# Crystals of space group I4_1/amd that contain hydrogen: band gap and density

This table collects calculated band gap and density for 7 crystals of space group I4_1/amd that contain hydrogen, obtained with PBE as implemented in VASP.

| crystal | band gap (eV) | density (g/cm³) |
|---|---|---|
| MgH2 | 3.51 | 1.27 |
| AlH3 | 1.28 | 1.25 |
| SnH2 | 0.04 | 4.70 |
| Cu2H | 0.00 | 7.95 |
| AlH2 | 0.00 | 1.51 |
| Zn2H | 0.00 | 5.94 |
| CaGeH4 | 0.00 | 2.80 |

In general, a higher density goes with a smaller band gap in this table, though not in every case. For SnH2 and AlH2, the tendency is reversed. Although SnH2 has the higher density (4.70 g/cm³ against 1.51 g/cm³), its band gap of 0.04 eV is larger than that of AlH2, 0.00 eV.

Of all entries, Cu2H has the highest density (7.95 g/cm³) and AlH3 the lowest (1.25 g/cm³). Although the density of MgH2 (1.27 g/cm³) is close to that of AlH3 (1.25 g/cm³), their band gap differs clearly, at 3.51 eV and 1.28 eV.

For band gaps, PBE usually gives values smaller than those found in measurements.